## Worked example: lattice parameter c, volume per atom and minimum optical phonon frequency of crystals of space group Pnnm

For this exercise, 6 crystals of space group Pnnm were calculated with PBE in Quantum ESPRESSO 7.5, and the table gives their lattice parameter c, volume per atom and minimum optical phonon frequency.

| crystal | c (Å) | volume per atom (Å³) | min. optical phonon at Γ (cm⁻¹) |
|---|---|---|---|
| PtO2 | 3.177 | 11.1 | 170 |
| FeS2 | 3.388 | 13.5 | 201 |
| Al2O3 | 3.030 | 13.9 | 52 |
| RuSb2 | 3.228 | 21.9 | 87 |
| RuTe2 | 4.080 | 23.7 | 100 |
| CaCl2 | 4.189 | 29.0 | 23 |

Crystals with a higher minimum optical phonon frequency mostly have a smaller volume per atom. Not every pair follows this. Although RuTe2 has a higher minimum optical phonon frequency than Al2O3 (100 cm⁻¹ against 52 cm⁻¹), its volume per atom is larger (23.7 Å³ against 13.9 Å³). In this set, no crystal has a minimum optical phonon frequency above that of FeS2 (201 cm⁻¹), and none has one below that of CaCl2 (23 cm⁻¹).